Density and volume per atom across a set of crystals that contain silicon

These 9 crystals that contain silicon are listed with their density and volume per atom, which we calculated with PET-OMat-S in UPET. Mean atomic mass is read off the composition, so it is not a result of the runs.

```
crystal       structure  density (g/cm³)  mean atomic mass (u)  volume per atom (Å³)
Pd3Pt3Si2Ge       P-62m             12.6                 114.8                15.163
YIr2Si2          P4/nmm             10.5                 105.9                16.828
Nb4Zn3Ga6Si3       Pmm2              7.2                  66.9                15.537
Zr3HfSi3Ge           Pm              7.1                  76.1                17.895
GaCuSi           P4/nmm              5.5                  53.8                16.107
Si2Pb                Cm              5.5                  87.8                26.334
SiGeC              Imm2              4.3                  37.6                14.489
Si3C2              Imm2              3.0                  21.7                11.957
Si2C               Imm2              2.9                  22.7                13.093
```

- Sort by density and the mean atomic mass mostly climbs along, though a few crystals step out of line.
- The trend fails for Nb4Zn3Ga6Si3 and Si2Pb. Nb4Zn3Ga6Si3 leads in density, 7.2 g/cm³ to 5.5 g/cm³, and yet its mean atomic mass of 66.9 u is lower than the 87.8 u of Si2Pb.
- Si2Pb is less dense than Nb4Zn3Ga6Si3 despite its heavier atoms because they take up more room, 26.334 Å³ per atom against 15.537 Å³. Density is mean atomic mass divided by volume per atom, so the larger volume explains it.
- Split the table: the 3 crystals that contain carbon average 3.4 g/cm³ in density, the remaining ones 8.1 g/cm³.
- The density spans from Si2C, at 2.9 g/cm³, to Pd3Pt3Si2Ge, at 12.6 g/cm³.